**Calculated substitution energy and maximum gap near the Fermi level of nitrogen-doped crystals that contain oxygen**

For 19 nitrogen-doped crystals that contain oxygen, unnamed-code calculations at the r2SCAN level give the substitution energy and maximum gap near the Fermi level shown below.

\begin{tabular}{lrrrr}
\hline
crystal & crystal structure & defect & substitution energy (eV) & max. gap near the Fermi level (eV) \\
\hline
SnO2 & P4\_2/mnm & N-doped, cell of 48 atoms & 4.6 & 1.806 \\
CuPb2TeO6 & I4/m & N-doped, cell of 50 atoms & 4.7 & 0.787 \\
YPO4 & I4\_1/amd & N-doped, cell of 36 atoms & 5.3 & 4.261 \\
Li2MnO3 & C2/m & N-doped, cell of 36 atoms & 4.7 & 1.146 \\
TiO2 & Pbcn & N-doped, cell of 24 atoms & 5.0 & 1.479 \\
ZnWO4 & P2/c & N-doped, cell of 24 atoms & 4.9 & 1.825 \\
InGaZnO4 & R3m & N-doped, cell of 28 atoms & 5.3 & 1.397 \\
MnAlO3 & P-1 & N-doped, cell of 30 atoms & 4.1 & 1.044 \\
MnHO2 & P2\_1/c & N-doped, cell of 32 atoms & 3.3 & 0.633 \\
SrSnO3 & Imma & N-doped, cell of 40 atoms & 5.2 & 1.240 \\
BaTiO3 & R3m & N-doped, cell of 35 atoms & 5.2 & 1.225 \\
TiNiO3 & R-3 & N-doped, cell of 40 atoms & 4.5 & 0.840 \\
ZrO2 & Pca2\_1 & N-doped, cell of 24 atoms & 5.3 & 2.206 \\
LiNbO2 & P6\_3/mmc & N-doped, cell of 32 atoms & 3.2 & 1.401 \\
Lu2TaNbO8 & P2 & N-doped, cell of 24 atoms & 5.3 & 2.123 \\
SiO2 & P6\_322 & N-doped, cell of 36 atoms & 5.7 & 4.736 \\
GeO2 & P4\_2/mnm & N-doped, cell of 24 atoms & 4.4 & 1.672 \\
La2Si2O7 & P2\_1/m & N-doped, cell of 44 atoms & 5.5 & 3.217 \\
ZnO & wurtzite & N-doped, cell of 36 atoms & 4.8 & 0.951 \\
\hline
\end{tabular}

The maximum gap near the Fermi level is largest for N-doped SiO2, at 4.736 eV, and smallest for N-doped MnHO2, at 0.633 eV. By and large, the crystals with the higher substitution energy are also those with the larger maximum gap near the Fermi level.

N-doped CuPb2TeO6 and N-doped LiNbO2 break the pattern. The substitution energy of N-doped CuPb2TeO6 is higher (4.7 eV against 3.2 eV), but its maximum gap near the Fermi level is smaller (0.787 eV against 1.401 eV). With almost equal substitution energies, 5.3 eV and 5.2 eV, N-doped YPO4 and N-doped BaTiO3 still differ clearly in maximum gap near the Fermi level: 4.261 eV against 1.225 eV. The energies given are for neutral defects and for atoms exchanged with the pure elements.